### A table of volume per atom and density for elemental crystals

We calculated the volume per atom and density for 19 elemental crystals and collected the results in the table below. The method was PBEsol+rVV10, and the program was Quantum ESPRESSO 7.5.

| crystal | volume per atom (Å³) | density (g/cm³) |
|---|---|---|
| Pb (diamond) | 39.1 | 8.81 |
| Rh (hcp) | 13.3 | 12.84 |
| Pb (fcc) | 28.4 | 12.11 |
| Pt (bcc) | 14.8 | 21.93 |
| Ir (fcc) | 13.8 | 23.15 |
| Hf (fcc) | 21.0 | 14.13 |
| V (hcp) | 13.1 | 6.48 |
| Ga (I4/mmm) | 17.0 | 6.81 |
| Na (P6_3/mmc) | 35.0 | 1.09 |
| In (hcp) | 24.3 | 7.85 |
| As (Pm-3m) | 19.1 | 6.53 |
| Bi (R-3m) | 33.1 | 10.49 |
| Ag (hcp) | 16.0 | 11.18 |
| Sb (fcc) | 25.2 | 8.02 |
| Co (hcp) | 10.2 | 9.60 |
| Al (fcc) | 16.2 | 2.77 |
| Nb (bcc) | 17.2 | 8.95 |
| Bi (P4/mmm) | 32.2 | 10.78 |
| Cu (Cmcm) | 11.5 | 9.15 |

The highest density in the table belonged to Ir, with 23.15 g/cm³, and the lowest to Na, with 1.09 g/cm³. In this set of crystals, the density told us little about the volume per atom. We saw no clear pattern between them. To get the density, we divided the mean atomic mass in u by the volume per atom in Å³ and multiplied the result by 1.6605, which gave the density in g/cm³. We compared Pb (diamond) and Nb, which had nearly the same density: 8.81 g/cm³ and 8.95 g/cm³. Their volume per atom came out clearly different, at 39.1 Å³ and 17.2 Å³.